The formation energy and effective electron mass of crystals of three elements, as calculated

The table lists formation energy and effective electron mass for 9 crystals of three elements. I calculated every value with LDA, running ABINIT.

```
crystal,structure,formation energy (eV/atom),electron mass (mₑ)
GaIn2P3,Cm,-0.2594,0.068
MgCdSe2,P3m1,-0.8925,0.116
ScInN2,I-42d,-1.0686,0.471
Be2HgS3,P3m1,-0.7650,0.232
MgBeSe2,P3m1,-0.9273,0.208
InBN2,I-42d,-0.6064,0.369
ScAl2N3,I-4m2,-1.7441,0.462
Ba4S3O,Pm-3m,-2.2221,0.406
ZnIn2Se4,I-4,-0.5533,0.089
```

The largest effective electron mass belongs to ScInN2 (0.471 mₑ), while GaIn2P3 has the smallest (0.068 mₑ). Where the formation energy is higher, the effective electron mass tends to be smaller. Against this, ScInN2 has a higher formation energy than Ba4S3O (−1.0686 eV/atom against −2.2221 eV/atom), while its effective electron mass is larger: 0.471 mₑ against 0.406 mₑ. Another case is InBN2, which has a higher formation energy than MgCdSe2 (−0.6064 eV/atom vs. −0.8925 eV/atom) and still ends up with a larger effective electron mass: 0.369 mₑ, compared with 0.116 mₑ for MgCdSe2. Averaged over the 3 crystals that contain nitrogen, the effective electron mass comes to 0.434 mₑ. For the rest it is 0.186 mₑ.